## Table of volume per atom and formation energy for crystals of space group P2_1/m

For 6 crystals of space group P2_1/m the calculated volume per atom and formation energy are given below. The calculations used PET-OMat-S and were run in UPET.

| crystal | volume per atom (Å³) | formation energy (eV/atom) |
|---|---|---|
| CaSb2 | 29.07 | −0.601 |
| HfSn2N4 | 16.77 | −0.356 |
| ZrSi2N4 | 12.61 | −1.156 |
| HfSi2N4 | 12.46 | −1.201 |
| ZrTiSi2 | 16.43 | −0.825 |
| HfTi3Si4 | 15.55 | −0.769 |

Crystals with a higher formation energy tend to have a larger volume per atom as well, though not in every case. Compare HfSn2N4 and CaSb2: formation energy −0.356 eV/atom and −0.601 eV/atom, volume per atom 16.77 Å³ and 29.07 Å³. Here the crystal with the higher formation energy has the smaller volume per atom, against the trend.